We consider here 9 crystals of space group R-3, whose effective hole mass and volume per atom were computed with r2SCAN in VASP and are listed in the table that follows. It should be borne in mind that the mean atomic mass follows from the formula rather than from the calculations.

```
crystal    hole mass (mₑ)  mean atomic mass (u)  volume per atom (Å³)
Lu4Ti3O12            0.97                    54                  11.1
La2MgTiO6            1.11                    45                  12.1
La2MgHfO6            1.12                    58                  13.0
ScFeBi2O6            1.59                    61                  13.2
Sr2TaBiO6            0.47                    66                  14.9
BiSbO3               1.27                    76                  16.0
LaSn2BiO6            1.69                    68                  16.7
AlInS3               0.70                    48                  19.6
TiZnBr6              0.69                    74                  26.4
```

The extremes of effective hole mass are found in LaSn2BiO6 (1.69 mₑ) and Sr2TaBiO6 (0.47 mₑ). The effective hole mass does not appear to follow the mean atomic mass in any consistent way here. If one separates the 3 crystals that contain lanthanum from the others, the mean effective hole mass is 1.31 mₑ in the first group and 0.95 mₑ in the second.